Each of the 8 antimony-doped crystals below was calculated with r2SCAN in the unnamed plane-wave code, and the table gives the resulting distance to the site's neighbours, density of states near the Fermi level and change in volume per atom.

```
crystal  crystal structure                      defect  mean distance to neighbours (Å)  DOS within 0.4 eV of the Fermi level (states/eV per atom)  change in volume (%)
Ni3Si           Cu3Au type  Sb-doped, cell of 32 atoms                            2.546                                                        0.6                   2.6
FeCo             CsCl type  Sb-doped, cell of 32 atoms                            2.550                                                        0.4                   2.3
UOs2Si2             I4/mmm  Sb-doped, cell of 40 atoms                            2.567                                                        0.6                   1.6
Fe3Ge           Cu3Au type  Sb-doped, cell of 32 atoms                            2.658                                                        0.5                   1.8
Pd                     fcc  Sb-doped, cell of 27 atoms                            2.776                                                        1.5                   1.1
Pt                     fcc  Sb-doped, cell of 27 atoms                            2.797                                                        1.3                   1.1
Nb                     bcc  Sb-doped, cell of 54 atoms                            2.921                                                        1.3                   0.2
ThBi                  Imma  Sb-doped, cell of 32 atoms                            3.498                                                        0.9                  -0.3
```

Of the crystals in the table, Sb-doped Pd has the highest density of states near the Fermi level, 1.5 states/eV per atom, and Sb-doped FeCo the lowest, 0.4 states/eV per atom. As a tendency, the crystals with the higher densities of states near the Fermi level are those with the smaller changes in volume per atom, with some exceptions. This does not hold for Sb-doped Pd against Sb-doped ThBi. With 1.5 states/eV per atom its density of states near the Fermi level is higher than the 0.9 states/eV per atom of Sb-doped ThBi, but its change in volume per atom is larger: 1.1 % compared with -0.3 %.